## Crystals of space group Cm compared by minimum direct gap, effective electron mass, formation energy and effective hole mass

Listed below are 12 crystals of space group Cm together with their minimum direct gap, effective electron mass, formation energy and effective hole mass, as calculated in GPAW at the r2SCAN+D3(BJ) level.

```
crystal       minimum direct gap (eV)  electron mass (mₑ)  formation energy (eV/atom)  hole mass (mₑ)
Mo4Te2SeS5                      1.068                0.62                      −0.826             1.0
GeSn2Se5S                       0.785                0.36                      −0.367             0.9
W2Se3S                          1.578                0.55                      −0.720             0.8
W3TeSe2S3                       1.167                0.62                      −0.706             0.8
W3Se2S4                         1.559                0.57                      −0.879             0.7
Al2SeS                          2.721                0.48                      −0.875             0.5
AlIn7S8                         1.466                0.20                      −0.802             0.4
InBi2SbTe6                      0.745                0.24                      −0.253             0.4
Ga4TeSe3                        1.164                0.18                      −0.607             0.3
Ga3In3Te2Se4                    0.913                0.14                      −0.564             0.3
Sb4Te4SeS                       0.565                0.14                      −0.162             0.3
In6Se5S                         0.891                0.13                      −0.684             0.2
```

If we separate out the 3 crystals that contain tungsten, their mean effective electron mass comes to 0.58 mₑ, compared with 0.28 mₑ for the rest. As a general trend, a crystal with a larger effective hole mass tends to have a larger effective electron mass too. Compare GeSn2Se5S with W3Se2S4. The effective hole mass is 0.9 mₑ for GeSn2Se5S and 0.7 mₑ for W3Se2S4, so GeSn2Se5S has the larger effective hole mass, but its effective electron mass is smaller: 0.36 mₑ against 0.57 mₑ.